**C-axis products of resistivity and mean free path in crystals that contain germanium**

Using VASP and the PBE method, we computed the c-axis products of resistivity and mean free path for 19 crystals that contain germanium, and the table gathers them in one place. Unlike the other columns, the mean atomic mass requires no calculation of the crystal. The formula alone fixes it.

```
crystal            c-axis product of resistivity and mean free path (×10⁻¹⁶ Ω m²)  mean atomic mass (u)
CoPdGe (P3m1)                                                                14.8                  79.3
CoRuSiGe (P4mm)                                                              18.7                  65.2
TaWGe (P3m1)                                                                 12.9                 145.8
WSiGe (I4mm)                                                                 34.9                  94.9
HfNbGe2 (R-3m)                                                               17.7                 104.2
PdMoGe (P4/nmm)                                                              18.7                  91.7
TiPdGe (P4/nmm)                                                              25.8                  75.6
MoSiGe (I4mm)                                                                45.8                  65.6
Sc2Ge2B (I4/mmm)                                                             10.6                  49.2
NiPtGe (P3m1)                                                                12.1                 108.8
LaNi2Ge2 (I4/mmm)                                                             9.7                  80.3
Ru2Ge3 (I4/mmm)                                                              17.6                  84.0
PdSiGe (P4/nmm)                                                               7.6                  69.0
MoGe2 (I4/mmm)                                                               22.1                  80.4
LaAl2Ge2 (P-3m1)                                                             68.8                  67.6
CaPd2Ge2 (I4/mmm)                                                            11.6                  79.6
NiPdGe (P3m1)                                                                11.6                  79.2
CoNiGe (P3m1)                                                                17.6                  63.4
ZrHfGe2 (P4/mmm)                                                             36.3                 103.7
```

Knowing the c-axis product of resistivity and mean free path of a crystal here tells us little about its mean atomic mass. Of all the crystals in the table, LaAl2Ge2 has the largest c-axis product of resistivity and mean free path, at 68.8 ×10⁻¹⁶ Ω m², and PdSiGe has the smallest, at 7.6 ×10⁻¹⁶ Ω m².